**Calculated volume per atom, density and formation energy for crystals of space group P4/mmm**

Calculations with MACE-MPA-0 in MACE 0.3.16 supplied the volume per atom, density and formation energy for the 16 crystals of space group P4/mmm listed here. Unlike the other columns, the mean atomic mass was not calculated but derived from each formula. Whether all of these crystals can be prepared is not something these calculations can settle, and several of them have so far existed only in theory.

\begin{tabular}{lrrrr}
\hline
crystal & volume per atom (Å³) & density (g/cm³) & mean atomic mass (u) & formation energy (eV/atom) \\
\hline
BaPbSO2 & 20.47 & 6.63 & 81.7 & -1.3962 \\
Mg2AgAu & 18.17 & 8.08 & 88.4 & -0.4356 \\
ZnPd5Se & 16.11 & 9.96 & 96.6 & -0.3122 \\
BaSnPb2O6 & 15.99 & 7.96 & 76.6 & -1.3274 \\
Pt2SiGe & 15.75 & 12.94 & 122.7 & -0.2504 \\
TaPb2BiO6 & 15.63 & 9.57 & 90.0 & -1.6879 \\
CsHf2InO6 & 14.52 & 8.01 & 70.1 & -2.5839 \\
LuYSc2O6 & 12.82 & 5.83 & 45.0 & -3.1360 \\
Co4NiRu5 & 12.55 & 10.58 & 80.0 & 0.3179 \\
Sr3Ti2RuO9 & 12.38 & 5.40 & 40.2 & -2.8337 \\
Fe2NiRu & 12.30 & 9.16 & 67.9 & 0.1174 \\
NbRu2PbO6 & 12.12 & 8.20 & 59.8 & -0.9625 \\
AlNi6Ru & 11.54 & 8.64 & 60.0 & -0.1525 \\
HfWC2 & 11.34 & 14.14 & 96.6 & -0.4158 \\
TiAl2PbO6 & 10.39 & 6.48 & 40.5 & -2.3080 \\
LaScAl2O6 & 10.37 & 5.35 & 33.4 & -3.2258 \\
\hline
\end{tabular}

Crystals with a higher density tend, on the whole, to have a higher formation energy as well. The tendency does not hold everywhere. For TaPb2BiO6, the density is 9.57 g/cm³, above the 8.08 g/cm³ of Mg2AgAu, but the formation energy of TaPb2BiO6, −1.6879 eV/atom, is lower than that of Mg2AgAu, −0.4356 eV/atom. The 9 crystals that contain oxygen have a mean density of 7.05 g/cm³, the others one of 10.50 g/cm³. Mg2AgAu and CsHf2InO6 have nearly the same density, 8.08 g/cm³ and 8.01 g/cm³, but clearly different formation energies: −0.4356 eV/atom and −2.5839 eV/atom.